## Calculated maximum atomic spin moment and maximum gap near the Fermi level of point defects in crystals that contain tin

This table holds 6 point defects in crystals that contain tin. Each row gives the maximum atomic spin moment and maximum gap near the Fermi level, calculated with TASK in VASP. Before these calculations we relax all structures with r2SCAN.

```
crystal     crystal structure                        defect  max. spin moment of an atom (μB)  max. gap near the Fermi level (eV)
Sr2SnO4                  Cmce    Bi-doped, cell of 28 atoms                              0.19                               2.889
SiGe4SnN8                 I-4    Al-doped, cell of 28 atoms                              0.12                               2.875
SnO2                   rutile                        25% Na                              0.74                               2.363
Ba2TiSnO6               Fm-3m                       4.17% P                              0.37                               1.821
SiGe3Sn2N8                R3m  Ge vacancy, cell of 27 atoms                              0.62                               0.771
ZnSnP2                  I-42d    Nb-doped, cell of 32 atoms                              0.74                               0.324
```

The maximum gap near the Fermi level ranges from 0.324 eV for Nb-doped ZnSnP2 to 2.889 eV for Bi-doped Sr2SnO4. The table shows a trend. The maximum atomic spin moment is usually smaller in crystals whose maximum gap near the Fermi level is larger. An exception is SnO2 with 25% Na against the Ge vacancy in SiGe3Sn2N8: SnO2 with 25% Na has the larger maximum gap near the Fermi level of the two (2.363 eV against 0.771 eV), yet its maximum atomic spin moment of 0.74 μB is larger than that of the Ge vacancy in SiGe3Sn2N8 (0.62 μB). Group the crystals. Those that contain oxygen (3 of them) average 2.358 eV in maximum gap near the Fermi level. The remaining ones average 1.323 eV.